For 21 crystals of space group R3, the minimum direct gaps were calculated with PBEsol using Quantum ESPRESSO 7.5, and the results are gathered in the following table. Whereas the other quantities were calculated, the mean atomic mass is obtained directly from the formula of each crystal.

<table>
<tr><th>crystal</th><th>mean atomic mass (u)</th><th>minimum direct gap (eV)</th></tr>
<tr><td>AlIn5N6</td><td>57.09</td><td>0.3</td></tr>
<tr><td>Cd6TeSe5</td><td>99.74</td><td>0.5</td></tr>
<tr><td>ZnCd5Se6</td><td>91.77</td><td>0.6</td></tr>
<tr><td>TiRuBi2O6</td><td>66.29</td><td>0.6</td></tr>
<tr><td>Si3Ge</td><td>39.22</td><td>0.7</td></tr>
<tr><td>MgZn5O6</td><td>37.27</td><td>1.1</td></tr>
<tr><td>LiTa2CuO6</td><td>52.84</td><td>1.2</td></tr>
<tr><td>LiPb2BiO6</td><td>72.63</td><td>1.2</td></tr>
<tr><td>GaInSn2O6</td><td>51.80</td><td>1.5</td></tr>
<tr><td>LiTa2AuO6</td><td>66.18</td><td>1.7</td></tr>
<tr><td>MgCdSn2O6</td><td>47.01</td><td>1.8</td></tr>
<tr><td>NaTa2AgO6</td><td>58.88</td><td>2.0</td></tr>
<tr><td>Nb2GeO6</td><td>39.38</td><td>2.1</td></tr>
<tr><td>LiHgAs3O6</td><td>48.03</td><td>2.1</td></tr>
<tr><td>LiTa2AgO6</td><td>57.27</td><td>2.2</td></tr>
<tr><td>K2Li2Ta3NbO12</td><td>45.99</td><td>2.8</td></tr>
<tr><td>Y3SbO6</td><td>48.45</td><td>3.0</td></tr>
<tr><td>LiNb2HO6</td><td>28.98</td><td>3.2</td></tr>
<tr><td>Li2ZrWO6</td><td>38.49</td><td>3.3</td></tr>
<tr><td>ZnSi2GeO6</td><td>29.02</td><td>3.4</td></tr>
<tr><td>AlGa3O6</td><td>33.21</td><td>3.5</td></tr>
</table>

Of all the crystals listed, AlGa3O6 shows the largest minimum direct gap (3.5 eV), while the smallest minimum direct gap belongs to AlIn5N6 (0.3 eV). The mean atomic mass and the minimum direct gap tend to run in opposite directions here: a higher mean atomic mass usually goes together with a smaller minimum direct gap.

LiTa2AgO6 runs against this tendency: its mean atomic mass of 57.27 u is higher than that of Si3Ge (39.22 u), yet its minimum direct gap, 2.2 eV, is larger than the 0.7 eV found for Si3Ge. Averaging the minimum direct gap separately gives 2.2 eV for the 17 crystals that contain oxygen and 0.5 eV for the rest of the table. Along LiTa2CuO6 1.2 eV, LiTa2AgO6 2.2 eV, LiTa2AuO6 1.7 eV, where the changing element moves down its group, the minimum direct gap goes up at some steps and down at others.